## Calculated formation energy, maximum zone-centre phonon frequency without LO shift and mean nearest-neighbour distance of crystals of space group C2/m that contain oxygen

The following table contains calculated formation energy, maximum zone-centre phonon frequency without LO shift and mean nearest-neighbour distance for 19 crystals of space group C2/m that contain oxygen. The calculations used MACE-MPA-0 as implemented in MACE.

```
crystal     formation energy (eV/atom)  max. phonon at Γ, no LO shift (cm⁻¹)  mean nearest-neighbour distance (Å)
InAg7O4                        −0.2332                                   497                               2.1061
InAu7O4                        −0.1162                                   499                               2.0817
LaLuO3                         −3.6329                                   532                               2.2540
NaAuO2                         −0.9029                                   538                               2.1504
Lu4TiSe4O4                     −2.7440                                   544                               2.3104
InCu7O4                        −0.5096                                   627                               1.9015
La2YCu3O6                      −2.4832                                   634                               1.9655
Sr2SnPbO6                      −2.1228                                   650                               2.1853
TaAsO                          −1.2726                                   679                               2.1271
KHf2RuO6                       −2.5074                                   698                               2.0596
MgTiCu2O4                      −2.1216                                   699                               1.8879
Zr3Ti2O10                      −3.2380                                   699                               2.0454
TiZn2SnO6                      −2.0806                                   704                               1.9607
Zr2TiTaO8                      −3.2471                                   720                               2.0254
HgSiO3                         −1.6825                                   798                               1.8469
Zr2Al2O7                       −3.1683                                   870                               1.8230
Zr3Si2O10                      −3.0603                                   934                               1.8329
TiC3O8                         −0.4304                                  1071                               1.5491
KLaC2O6                        −2.3323                                  1451                               1.5708
```

The maximum zone-centre phonon frequency without LO shift ranges from 497 cm⁻¹ for InAg7O4 to 1451 cm⁻¹ for KLaC2O6. Where the maximum zone-centre phonon frequency without LO shift is higher, the mean nearest-neighbour distance is mostly smaller. Although Lu4TiSe4O4 has a higher maximum zone-centre phonon frequency without LO shift than InAg7O4 (544 cm⁻¹ and 497 cm⁻¹), its mean nearest-neighbour distance of 2.3104 Å is larger than the 2.1061 Å of InAg7O4. For InCu7O4 627 cm⁻¹, InAg7O4 497 cm⁻¹, InAu7O4 499 cm⁻¹, which differ only in one element taken from successive periods of the same group, the maximum zone-centre phonon frequency without LO shift varies without a steady trend.